## Values of mean nearest-neighbour distance and minimum direct gap in a set of single layers that contain selenium

Below are GFN1-xTB values of mean nearest-neighbour distance and minimum direct gap for 11 single layers that contain selenium, all calculated with tblite 0.8.0.

| crystal | mean nearest-neighbour distance (Å) | minimum direct gap (eV) |
|---|---|---|
| ZrWSeS3 | 2.480 | 0.29 |
| ZrWSe4 | 2.582 | 0.29 |
| Zr2TiSe3S3 | 2.494 | 0.38 |
| TiSe2 | 2.475 | 0.55 |
| ZrW2Se3S3 | 2.494 | 0.64 |
| Zr3Se5S | 2.618 | 0.70 |
| Pt3Se5S | 2.493 | 1.08 |
| Pt3SnSe8 | 2.526 | 1.24 |
| Mo3TeSe5 | 2.575 | 1.35 |
| Mo3SeS5 | 2.469 | 1.40 |
| WMoSe3S | 2.479 | 1.67 |

The mean nearest-neighbour distance is largest for Zr3Se5S, at 2.618 Å, and smallest for Mo3SeS5, at 2.469 Å. No clear trend connects mean nearest-neighbour distance with minimum direct gap in this set. For Zr2TiSe3S3 and Pt3Se5S, the mean nearest-neighbour distance is almost the same, 2.494 Å and 2.493 Å, whereas the minimum direct gap is clearly different, 0.38 eV and 1.08 eV.